In this example we computed the Young's modulus, Fermi velocity and elastic constant C13 of 11 crystals that contain tungsten. Every calculation used PBEsol and was run in the unnamed code.

```
crystal,structure,Young's modulus (GPa),mean Fermi velocity (×10⁵ m/s),C13 (GPa)
WSiC2,R3m,296,3.445,125.73
RuWN2,P3m1,234,3.735,264.38
AlCo2W,P4/mmm,365,3.879,172.15
AlWCN,P3m1,185,4.007,130.06
TiAlW2,P4/mmm,224,4.095,122.82
TiWGe2,P4mm,238,4.872,118.60
AgIr2W,P4/mmm,287,5.258,188.04
TaVW2,P4/mmm,225,5.932,193.48
RuW,P4/mmm,381,6.090,256.68
NbWC,P3m1,402,6.349,180.32
AlWAsC,P3m1,118,6.567,105.47
```

In this set of crystals, the elastic constant C13 told us little about the Fermi velocity. We saw no clear pattern between them.